# Table of distance to the site's neighbours and change in volume per atom for point defects in crystals that contain oxygen

The distance to the site's neighbours and change in volume per atom given here for 12 point defects in crystals that contain oxygen are calculated values (PET-OMat-S+D3(BJ), UPET).

| crystal | crystal structure | defect | mean distance to neighbours (Å) | change in volume (%) |
|---|---|---|---|---|
| LaAlO3 | Imma | Bi-doped, cell of 40 atoms | 2.69 | -0.04 |
| Sr2ZrHfO6 | I4/m | La-doped, cell of 30 atoms | 2.67 | -0.12 |
| TaNbO5 | P2/m | 10% As | 2.63 | 4.91 |
| SnPbO2 | P4/nmm | 25% N, +1.6% biaxial strain in the (001) plane | 2.32 | -0.15 |
| MgZnO2 | R-3m | 25% Au, −1.5% biaxial strain in the (0001) plane | 2.28 | 4.60 |
| AlGa3O6 | R3 | 16.7% Sn | 2.20 | 5.61 |
| LaSc2RuO6 | R3 | 25% Zr | 2.12 | 1.88 |
| Zr2HfTiO8 | I-42m | F-doped, cell of 24 atoms | 2.03 | 0.11 |
| SiGeO4 | C222_1 | Sb-doped, cell of 24 atoms | 2.00 | 6.64 |
| SnO2 | Pa-3 | Ge-doped, cell of 48 atoms | 1.97 | -1.38 |
| Si2GeO6 | C2 | 12.5% Al | 1.75 | 0.54 |
| SiO2 | C2/c | H-doped, cell of 24 atoms | 1.67 | 0.76 |

The largest distance to the site's neighbours in the table is found for Bi-doped LaAlO3, with 2.69 Å. The smallest distance to the site's neighbours is that of H-doped SiO2, with 1.67 Å. The data give no indication of a systematic dependence of the change in volume per atom on the distance to the site's neighbours.